Films that contain indium and their ionisation energy, band gap and electron affinity

For this table we took 16 films that contain indium and ran HSE06 calculations in VASP 6.6.1 to get their ionisation energy, band gap and electron affinity. All the crystal structures had been relaxed beforehand with PBE, and those were the structures the calculations used.

| crystal | crystal structure | film | ionisation energy (eV) | band gap (eV) | electron affinity (eV) |
|---|---|---|---|---|---|
| GaIn2As2P(11-20) | P3m1 | 4.2 Å | 5.7 | 2.3 | 3.368 |
| AlInP2(11-20) | R3m | 4.0 Å | 6.2 | 2.8 | 3.398 |
| ScInN2(110) | P4/mmm | 4.6 Å | 4.2 | 0.6 | 3.563 |
| InSb(110) | – | 9 Å, Sb at the surface | 5.0 | 1.3 | 3.648 |
| GaInSbAs(11-20) | P3m1 | 8.7 Å | 5.3 | 1.5 | 3.724 |
| In3SbP2(11-20) | P3m1 | 8.7 Å | 5.3 | 1.5 | 3.775 |
| AlIn2As3(11-20) | P3m1 | 8.5 Å | 5.5 | 1.7 | 3.777 |
| InAgSe2(110) | I-42d | 4.4 Å | 6.5 | 2.7 | 3.781 |
| Al4InSb5(100) | Imm2 | 8.9 Å | 5.3 | 1.4 | 3.845 |
| GaIn2As3(11-20) | P3m1 | 8.6 Å | 5.3 | 1.5 | 3.855 |
| GaInSb2(11-20) | R3m | 11.4 Å | 4.9 | 1.0 | 3.878 |
| InAlN2(11-20) | P3m1 | 8.3 Å | 6.0 | 2.0 | 3.968 |
| InCuTe2(11-20) | P3m1 | 6.6 Å | 5.3 | 1.1 | 4.208 |
| GaIn2Sb3(010) | Imm2 | 6.9 Å | 4.9 | 0.6 | 4.227 |
| AlIn2P3(11-20) | P3m1 | 6.2 Å | 5.9 | 1.4 | 4.490 |
| InN(110) | zinc blende | 7.1 Å | 5.9 | 1.3 | 4.602 |

Looking down the ionisation energy column, InAgSe2(110) came out on top with 6.5 eV, while ScInN2(110) was at the other end with 4.2 eV. On the whole, band gap and ionisation energy moved together here. Where the band gap was larger, the ionisation energy was mostly higher. An exception we marked was GaInSbAs(11-20). Its band gap of 1.5 eV was larger than the 1.3 eV of InN(110), but its ionisation energy of 5.3 eV came out lower than the 5.9 eV of InN(110). Among the 6 crystals that contain antimony, the average ionisation energy was 5.1 eV, against 5.7 eV among all the others.